**Point defects in crystals that contain silicon, defect formation energy, outward shift of the neighbours and maximum shift of a host atom**

This entry collects 8 point defects in crystals that contain silicon. For each one I list the defect formation energy, outward shift of the neighbours and maximum shift of a host atom, calculated in GPAW at the PBEsol level.

```
crystal,crystal structure,defect,defect formation energy (eV),mean outward shift of neighbours (Å),max. shift of a host atom (Å)
SiGe7Sn4,P3m1,"Ge-on-Sn antisite (site 1 of 4), cell of 36 atoms",-0.077,-0.13,0.2
Si2Ge,P3m1,"Si-on-Ge antisite (site 2 of 4), cell of 36 atoms",0.023,-0.04,0.0
Si7Sn,Pm,"Si vacancy (site 2 of 7), −1% biaxial strain in the (001) plane, cell of 31 atoms",1.359,-0.56,2.0
HfTi3Si8,Amm2,"Si vacancy (next to 2 Hf, 4 Si and 2 Ti), cell of 35 atoms",1.535,-0.02,0.1
Li15Si4,I-43d,"Li vacancy (12-fold site), cell of 37 atoms",1.590,-0.07,0.2
Ba2SiGe,Amm2,"Ba vacancy (next to 8 Ba, 4 Ge and 3 Si), cell of 27 atoms",2.142,-0.02,0.2
Si2GeC,P3m1,"Si vacancy (site 5 of 6), cell of 35 atoms",2.783,0.06,0.5
Si5PbC6,P3m1,"Si-on-C antisite (site 1 of 6), cell of 36 atoms",2.905,0.26,0.3
```

I get the lowest defect formation energy for the Ge-on-Sn antisite in SiGe7Sn4 (-0.077 eV) and the highest defect formation energy for the Si-on-C antisite in Si5PbC6 (2.905 eV). As a rough rule, a larger outward shift of the neighbours comes with a higher defect formation energy in these crystals. One exception is the Ge-on-Sn antisite in SiGe7Sn4: its outward shift of the neighbours is larger than that of the Si vacancy in Si7Sn (-0.13 Å against -0.56 Å), yet its defect formation energy is lower (-0.077 eV against 1.359 eV).

For the record: neutral defects only, and energies relative to the pure elements for any atoms exchanged.